### Density and shear modulus of crystals of space group I4/mmm

Here we compare density and shear modulus for 10 crystals of space group I4/mmm. The values come from calculations with SevenNet-0, run in SevenNet 0.13.0.

```
crystal        density (g/cm³)  shear modulus (GPa)
K2CaH4                     1.5                   13
Ca2PdCl2O2                 3.9                   16
MnAl4Ag                    4.4                   33
YScAl2As4                  4.7                   27
Ba4Zr2Hf2S11O              4.8                   31
CaZn2O3                    5.3                   52
KLaZrSnO6                  5.7                   77
Ba4Zr2SnPbO12              6.7                   77
Zr3Hf2N5                   9.7                   98
CoNi2Pd                    9.7                   55
```

Zr3Hf2N5 has the highest shear modulus in the table, at 98 GPa. K2CaH4 has the lowest shear modulus, at 13 GPa. In most cases, the shear modulus is higher when the density is higher. This is a tendency, not a law. Take CoNi2Pd and KLaZrSnO6. CoNi2Pd has the higher density, 9.7 g/cm³ against 5.7 g/cm³. But its shear modulus is lower, 55 GPa against 77 GPa.